Listed here are the formation energy, density and volume per atom of 6 crystals of space group P4/nmm, each value calculated with RPBE+D3 in VASP.

| crystal | formation energy (eV/atom) | density (g/cm³) | volume per atom (Å³) |
|---|---|---|---|
| CaLiBi | -0.8656 | 5.27 | 26.898 |
| SrSnP | -0.7631 | 4.47 | 29.366 |
| LiMgBi | -0.4550 | 5.77 | 23.036 |
| MgSnP | -0.3260 | 4.27 | 22.550 |
| LiAlSi | -0.1770 | 1.96 | 17.477 |
| LiSnP | -0.0823 | 3.92 | 22.134 |

In this table the highest formation energy belongs to LiSnP, with -0.0823 eV/atom, and the lowest formation energy to CaLiBi, with -0.8656 eV/atom. In most pairs of crystals, the one with the higher formation energy has the smaller volume per atom. The tendency does not hold for SrSnP and CaLiBi. The formation energy of SrSnP is higher (-0.7631 eV/atom against -0.8656 eV/atom), but its volume per atom (29.366 Å³) is larger than that of CaLiBi (26.898 Å³).